We calculated the density of states near the Fermi level, formation energy and density of 13 crystals of space group I4/mmm with PBEsol in the unnamed plane-wave code, and the results are listed below. We did not calculate the mean atomic mass. It is simply worked out from the chemical formula.

| crystal | DOS within 0.2 eV of the Fermi level (states/eV per atom) | mean atomic mass (u) | formation energy (eV/atom) | density (g/cm³) |
|---|---|---|---|---|
| Ge2Sn | 0.513 | 88.0 | 0.17 | 7.01 |
| Ti6Ta | 1.982 | 66.9 | 0.09 | 6.66 |
| Ta8Cr | 1.234 | 166.6 | 0.03 | 16.30 |
| Al4Ag | 0.331 | 43.2 | -0.03 | 4.43 |
| HgO | 0.376 | 108.3 | -0.22 | 12.74 |
| In3Te2S | 0.443 | 105.3 | -0.31 | 6.48 |
| SrFe2As2 | 0.577 | 69.8 | -0.60 | 6.70 |
| Sc2BC2 | 0.364 | 24.9 | -0.63 | 3.59 |
| LaNi2Si2 | 0.764 | 62.5 | -0.82 | 6.54 |
| LaScSb | 1.468 | 101.9 | -0.91 | 6.12 |
| GdPt2Si2 | 0.651 | 120.7 | -1.08 | 11.85 |
| HfNb3N4 | 0.459 | 64.2 | -1.34 | 9.93 |
| La2YO2 | 1.488 | 79.7 | -2.08 | 4.73 |

The density ranges from 3.59 g/cm³ for Sc2BC2 up to 16.30 g/cm³ for Ta8Cr. As a rule of thumb, the mean atomic mass tends to be higher where the density is higher. There are exceptions. HfNb3N4 goes against this: its density is higher than that of In3Te2S (9.93 g/cm³ against 6.48 g/cm³), yet its mean atomic mass is lower (64.2 u against 105.3 u). The heavier atoms of In3Te2S would suggest a higher density, yet it is less dense than HfNb3N4. The explanation lies in the volume per atom: 26.965 Å³ for In3Te2S and 10.729 Å³ for HfNb3N4. As density is mean atomic mass over volume per atom, the larger volume decides the outcome. Comparing Ti6Ta with LaScSb gives a further exception. Although Ti6Ta has the higher density of the two (6.66 g/cm³ versus 6.12 g/cm³), its mean atomic mass is lower: 66.9 u for Ti6Ta and 101.9 u for LaScSb. LaScSb is less dense than Ti6Ta even though its atoms are heavier. The reason is that they take up more room: the volume per atom is 27.641 Å³ for LaScSb against 16.666 Å³ for Ti6Ta. Since density is the mean atomic mass divided by the volume per atom, the extra room more than makes up for the extra mass.